The following table summarises the Drude plasma energy, density of states near the Fermi level, product of resistivity and mean free path and Fermi velocity obtained so far for 8 crystals with the fcc structure. Every value comes from a calculation with PBE, run in FLEUR MaX-R8.1. The structures used here were relaxed beforehand with PBEsol.

```
crystal,Drude plasma energy (eV),DOS within 0.2 eV of the Fermi level (states/eV per atom),resistivity × mean free path (×10⁻¹⁶ Ω m²),mean Fermi velocity (×10⁵ m/s)
Ba,2.9,1.66,20.5,3.12
K,4.2,0.76,21.8,8.05
Zr,6.9,1.42,5.7,5.10
Pd,7.4,2.13,4.1,2.93
Co,7.6,1.12,4.4,3.84
Pt,8.9,1.79,3.5,4.33
Au,9.0,0.28,8.4,13.51
Cu,9.1,0.30,6.5,10.91
```

- On the whole, crystals with a higher Fermi velocity tend to have a lower density of states near the Fermi level, although the trend is not without exceptions.
- Against this trend, Zr combines a higher Fermi velocity than Co (5.10 ×10⁵ m/s versus 3.84 ×10⁵ m/s) with a density of states near the Fermi level that is higher (1.42 states/eV per atom versus 1.12 states/eV per atom).
- The density of states near the Fermi level ranges from 0.28 states/eV per atom for Au up to 2.13 states/eV per atom for Pd.